Crystals of space group Cmmm: formation energy and transverse speed of sound

The table below lists the formation energy and transverse speed of sound of 12 crystals of space group Cmmm, all calculated with PBEsol in the unnamed plane-wave code.

```
crystal       formation energy (eV/atom)  transverse speed of sound (km/s)
ZrGeO4                           -2.5175                             4.354
ThTiB4                           -0.7339                             4.825
Ti2NbMoN4                        -1.3225                             4.618
CaSnS2                           -1.3470                             2.877
Zr3GeO8                          -2.9659                             4.271
TiAl5Ru6                         -0.6779                             3.659
Mn3Cd2Re3Ge4                      0.2318                             2.731
Ti2NbVN4                         -1.5370                             5.325
ScWO4                            -2.6941                             3.539
Sc2BiF9                          -3.3952                             3.025
V4C3O                            -0.9001                             5.583
NbMo3                            -0.0598                             3.309
```

Of all entries, Mn3Cd2Re3Ge4 has the highest formation energy at 0.2318 eV/atom, and Sc2BiF9 has the lowest formation energy at -3.3952 eV/atom. For these crystals, transverse speed of sound and formation energy do not follow each other in any clear way. On average, the formation energy is -2.2694 eV/atom for the 4 crystals that contain oxygen, and -1.1052 eV/atom for the others.